**Density and volume per atom of crystals that contain zinc**

We calculated the density and volume per atom of 8 crystals that contain zinc. The method was CHGNet 0.3.0. The calculations ran in the chgnet package. The mean atomic mass is not a result of the calculations. It follows from the formula.

```
crystal             mean atomic mass (u)  density (g/cm³)  volume per atom (Å³)
ZnCdHg2Te4 (P-42m)                 136.2            6.488                  34.9
MgZn2O3 (Cmc2_1)                    33.8            4.549                  12.4
Mg2ZnGe3S6 (P2/m)                   43.7            3.830                  18.9
Mg2Zn2CdTe5 (Imm2)                  93.0            4.735                  32.6
TmZn (CsCl type)                   117.2            8.938                  21.8
Zn2CdO3 (Cmc2_1)                    48.5            5.854                  13.8
Zn2SeS (P3m1)                       60.4            4.584                  21.9
NaZnF3 (Pnma)                       29.1            3.942                  12.2
```

- Crystals with a higher density mostly have a higher mean atomic mass as well.
- Not every pair follows the trend. For MgZn2O3, the density is 4.549 g/cm³ and the mean atomic mass is 33.8 u. For Mg2ZnGe3S6, they are 3.830 g/cm³ and 43.7 u. So MgZn2O3 has the higher density but the lower mean atomic mass.
- Mg2ZnGe3S6 is less dense than MgZn2O3 even with heavier atoms. Density is the mean atomic mass divided by the volume per atom. The volume per atom is 18.9 Å³ for Mg2ZnGe3S6 and 12.4 Å³ for MgZn2O3. The volume difference is what makes Mg2ZnGe3S6 less dense.